## Band gaps for a set of crystals of space group Cm that contain oxygen

Below are 10 crystals of space group Cm that contain oxygen. Their band gaps come from PBE calculations run in GPAW. Unlike the other columns, the mean atomic mass comes from the formula, not from the calculations.

| crystal | mean atomic mass (u) | band gap (eV) |
|---|---|---|
| Bi3SbAsClO4 | 92.31 | 0.945 |
| Ti2BiSbO6 | 52.25 | 0.000 |
| HfNb2GeO8 | 47.08 | 1.442 |
| NbVWO6 | 47.08 | 0.000 |
| GeSn3O8 | 46.40 | 0.554 |
| AlInO3 | 37.96 | 1.926 |
| ScAlGaInO6 | 35.25 | 2.477 |
| Y2ScAlO6 | 34.57 | 3.806 |
| Sc3AlO6 | 25.78 | 3.703 |
| Al2SiGeO7 | 24.24 | 3.492 |

- Averaged over the 5 crystals that contain aluminium, the band gap is 3.081 eV. Over the rest it is 0.588 eV.
- The band gap and the mean atomic mass tend to run against each other. A larger band gap usually comes with a lower mean atomic mass.
- Compare Bi3SbAsClO4 and NbVWO6: the band gap is 0.945 eV for Bi3SbAsClO4 and 0.000 eV for NbVWO6, while the mean atomic mass is 92.31 u and 47.08 u. So here the larger band gap goes with the higher mean atomic mass.
- A further case is Y2ScAlO6 compared with Al2SiGeO7. Although Y2ScAlO6 has the larger band gap of the two, at 3.806 eV against 3.492 eV, it shows the higher mean atomic mass, 34.57 u against 24.24 u.

Some of these crystals exist only on paper. Calculations like these do not show which of them can be made.